Results for crystals that contain bismuth: minimum direct gaps

We calculate the minimum direct gaps of 11 crystals that contain bismuth with PBE+rVV10L, using VASP, and collect the values in the table below. The crystal structures come from a prior relaxation with PBE+D3(BJ). We take the mean atomic mass from the formula, not from the calculations.

| crystal | structure | mean atomic mass (u) | minimum direct gap (eV) |
|---|---|---|---|
| Bi3SbTe6 | Pm | 151 | 0.150 |
| Bi3SbTe3Se3 | Pm | 137 | 0.309 |
| Bi2Sb2Te3Se3 | Pm | 128 | 0.192 |
| Sc2Bi2Te3Se3 | Cm | 113 | 0.384 |
| AuBiCl4 | C2/m | 91 | 1.057 |
| LaBiS2O | P4/nmm | 86 | 0.877 |
| BiSbS3 | Cm | 85 | 0.619 |
| BiSbS3 | C2/m | 85 | 0.540 |
| YBi2SbS6 | Cm | 82 | 1.124 |
| CuBiCl4 | C2/m | 69 | 0.654 |
| LiBiO2 | P-6m2 | 62 | 1.521 |

Bi3SbTe6 marks the lower end of the minimum direct gap values with 0.150 eV, and LiBiO2 the upper end with 1.521 eV. A larger minimum direct gap tends to go with a lower mean atomic mass in this table.

The tendency does not hold between AuBiCl4 and BiSbS3 (Cm): the minimum direct gap is 1.057 eV for AuBiCl4 and 0.619 eV for BiSbS3 (Cm), but the mean atomic mass is 91 u for AuBiCl4 and 85 u for BiSbS3 (Cm), so AuBiCl4 has the higher mean atomic mass. For the 4 crystals that contain tellurium, the mean minimum direct gap comes to 0.259 eV. The remaining crystals average 0.913 eV.